For 14 crystals that contain magnesium I calculated the elastic constant C11, mean nearest-neighbour distance and elastic constant C44 with MACE-MPA-0, using MACE, and collected the results in the table below.

```
crystal         structure  C11 (GPa)  mean nearest-neighbour distance (Å)  C44 (GPa)
MgTiBi2O6             R-3     200.94                                2.087      53.86
Lu2MgIn           Heusler      67.84                                3.204      47.32
Mg2Zn2GeSn3O12         R3     281.37                                2.019      44.80
MgSe            rock salt     115.71                                2.750      43.50
MgTiGeSnO6             R3     221.50                                2.014      38.30
MgGaCu2             I-4m2      99.69                                2.695      38.20
Mg3Zn4O7              R3m     203.11                                1.996      38.19
CaMgZr2P4          P4/mmm     207.82                                2.683      38.18
PrMg3               Fm-3m      61.22                                3.208      35.10
Ca8MgCdSe10          P3m1      54.98                                2.852      20.38
Mg2HgTe2Se          I-4m2      60.16                                2.743      19.22
MgZnTe2               R3m      65.31                                2.728      13.26
Mg4PbBi2P2         P4/mmm      65.95                                2.721       8.45
KYMgN2              P-4m2      94.84                                2.403       6.12
```

Of all the entries, Mg3Zn4O7 has the smallest mean nearest-neighbour distance (1.996 Å), while PrMg3 has the largest (3.208 Å). On the whole, elastic constant C11 and mean nearest-neighbour distance move in opposite directions here. Where the elastic constant C11 is higher, the mean nearest-neighbour distance is usually smaller. Compare Lu2MgIn with Mg2HgTe2Se. Although Lu2MgIn has the higher elastic constant C11, 67.84 GPa against 60.16 GPa, its mean nearest-neighbour distance of 3.204 Å is larger than that of Mg2HgTe2Se, 2.743 Å.